### Crystals of three elements: calculated band gaps

This table covers 10 crystals of three elements. The columns give band gaps, calculated with PBE using GPAW with local orbitals. Structure relaxation was done separately, with PBEsol. The formula of each crystal fixes its mean atomic mass. The calculations play no part in it.

```
crystal,mean atomic mass (u),band gap (eV)
BeHgS2 (R3m),68,0.89
Si14GeSn (P-42m),37,0.38
Ti3SiSe8 (C2/m),67,0.00
Si4GeC (P-1),33,0.49
GaInO3 (R32),47,1.59
In2CO (P-6m2),64,0.00
Zn3WN4 (Pmn2_1),55,2.60
NbMo3O8 (C222),42,0.00
GaAlP2 (P-4m2),40,1.64
GaInP2 (P-4m2),62,1.04
```

In these data, the mean atomic mass does not follow the band gap in any clear way. The mean band gap is 0.29 eV among the 3 crystals that contain silicon. It is 1.11 eV among the others.

With PBE, calculated band gaps tend to be smaller than measured ones.